We ran PET-OMAD-S calculations in UPET for 11 crystals that contain zirconium. The table shows the resulting volume per atom and density. The column for mean atomic mass comes from the formula alone.

```
crystal              mean atomic mass (u)  volume per atom (Å³)  density (g/cm³)
ZrHf3Se8 (P1)                         105                22.205            7.843
Zr10CrSb5 (I422)                       98                21.007            7.772
ZrHfSe4 (R-3m)                         98                21.127            7.671
ZrTaSi2 (P2_1/m)                       82                16.039            8.498
ZrCu (Cm)                              77                16.864            7.620
ZrZn3 (I4/mmm)                         72                15.973            7.468
Zr4HfTi2NbSi8 (Pm)                     60                16.254            6.109
ZrTiVN (P-6m2)                         51                13.970            6.063
SrZrO3 (Cmcm)                          45                13.686            5.504
Sr3ZrTi2O9 (P4/mmm)                    40                12.589            5.222
Sc2ZrB6 (R-3m)                         27                 9.902            4.584
```

Crystals with a higher density mostly have a higher mean atomic mass as well. Compare ZrTaSi2 (density 8.498 g/cm³, mean atomic mass 82 u) with Zr10CrSb5 (density 7.772 g/cm³, mean atomic mass 98 u). Here the crystal with the higher density has the lower mean atomic mass. Density is the mean atomic mass divided by the volume per atom. For Zr10CrSb5, the mean atomic mass is larger than for ZrTaSi2. But the volume per atom is also larger: 21.007 Å³ against 16.039 Å³. That difference in volume is why Zr10CrSb5 ends up less dense. ZrTaSi2 has the highest density here (8.498 g/cm³). Sc2ZrB6 has the lowest (4.584 g/cm³).